### Calculated density and mean nearest-neighbour distance of crystals of space group Pmmm

The following table summarises calculated density and mean nearest-neighbour distance for 12 crystals of space group Pmmm, obtained with MACE-MPA-0 in MACE. Unlike the other columns, the mean atomic mass does not come from the calculations. It is fixed by the formula of each crystal.

```
crystal      density (g/cm³)  mean nearest-neighbour distance (Å)  mean atomic mass (u)
ScCrH2                  3.93                                 1.84                    25
W2MoTeO12               5.70                                 1.92                    49
Hf2NbVC4                9.95                                 2.22                    69
ZnFeNi2                 8.36                                 2.53                    60
TiNb3O8                 5.28                                 2.02                    38
Fe3Co2Ni7               8.60                                 2.49                    58
MgZn3O4                 5.87                                 2.15                    36
MnNi3                   8.38                                 2.49                    58
MnFe3Pd2Pt2            12.14                                 2.67                   103
Co3Pd3Mo2              10.57                                 2.62                    86
YInAsBr3                4.56                                 2.79                    86
Hf3TiN4                11.82                                 2.22                    80
```

Of the crystals listed, YInAsBr3 has the largest mean nearest-neighbour distance (2.79 Å), while the smallest mean nearest-neighbour distance belongs to ScCrH2 (1.84 Å). On the whole, the mean atomic mass follows the mean nearest-neighbour distance, with crystals of larger mean nearest-neighbour distance mostly showing a higher mean atomic mass. The trend does not hold for every pair. For ZnFeNi2 the mean nearest-neighbour distance is 2.53 Å, larger than the 2.22 Å of Hf3TiN4, but the mean atomic mass of ZnFeNi2 is 60 u, which is lower than the 80 u found for Hf3TiN4. Fe3Co2Ni7 and Hf2NbVC4 also go against the tendency. Although the mean nearest-neighbour distance of Fe3Co2Ni7 is larger (2.49 Å compared with 2.22 Å for Hf2NbVC4), its mean atomic mass of 58 u is lower than the 69 u found for Hf2NbVC4.